For 11 crystals of space group R3m, the minimum direct gaps were computed with r2SCAN, using VASP 6.6.1. The results are given in the table. Before these calculations, the structures were relaxed with a different method, PBEsol. Unlike the other columns, the mean atomic mass follows from the chemical formula and needs no calculation.

| crystal | minimum direct gap (eV) | mean atomic mass (u) |
|---|---|---|
| CdPbTeSe | 1.2 | 131.55 |
| HfC | 1.0 | 95.25 |
| ZrHfPb2O6 | 3.5 | 78.01 |
| AlGa3As2P2 | 1.6 | 55.99 |
| Mg2Zn3Se2S3 | 2.5 | 49.89 |
| LiCoSeO | 1.3 | 40.21 |
| Mg2SeS | 3.4 | 39.91 |
| TiSi3O8 | 4.8 | 21.68 |
| TiSi6C7 | 1.7 | 21.46 |
| Al2O3 | 5.0 | 20.39 |
| YH3C3O6 | 4.4 | 17.23 |

The mean atomic mass and the minimum direct gap tend to move in opposite directions here: a higher mean atomic mass usually comes with a smaller minimum direct gap. Compare ZrHfPb2O6 with LiCoSeO. Although ZrHfPb2O6 has the higher mean atomic mass (78.01 u versus 40.21 u), its minimum direct gap of 3.5 eV is larger than the 1.3 eV of LiCoSeO. Although the mean atomic mass of TiSi3O8 (21.68 u) is close to that of TiSi6C7 (21.46 u), their minimum direct gaps differ clearly, at 4.8 eV and 1.7 eV.